**Calculated bulk modulus, volume per atom and Young's modulus of crystals of space group Imm2**

For 10 crystals of space group Imm2, the bulk modulus, volume per atom and Young's modulus were calculated with PBEsol, using the unnamed code. The values are collected below.

| crystal | bulk modulus (GPa) | volume per atom (Å³) | Young's modulus (GPa) |
|---|---|---|---|
| NbMoN2 | 358 | 10.3 | 541.64 |
| HfTa2Nb2C5 | 315 | 11.2 | 541.71 |
| Zr3Mn3Ir3Si2Ge | 227 | 14.2 | 221.66 |
| YSc3InN5 | 194 | 12.1 | 318.55 |
| Al3As2P | 77 | 22.0 | 105.65 |
| In5AsP3N | 73 | 23.6 | 82.47 |
| AlGa2As3 | 70 | 22.7 | 104.73 |
| Si2Ge3Sn | 70 | 23.4 | 115.59 |
| Zn3Hg2Se5 | 59 | 24.7 | 58.49 |
| Na5LiC6 | 32 | 16.6 | 32.03 |

No crystal here has a volume per atom above that of Zn3Hg2Se5, which is 24.7 Å³, and none has one below that of NbMoN2, which is 10.3 Å³. In most cases a crystal whose Young's modulus is higher than another's has a volume per atom that is smaller. One case against the tendency: Si2Ge3Sn has a Young's modulus of 115.59 GPa and Na5LiC6 one of 32.03 GPa, but the volume per atom of Si2Ge3Sn (23.4 Å³) is larger than that of Na5LiC6 (16.6 Å³). Taking only the 3 crystals that contain arsenic, the mean volume per atom comes to 22.8 Å³, against 16.1 Å³ for the remaining ones.

These calculations say nothing about whether each crystal can be made, and some of them exist only on paper.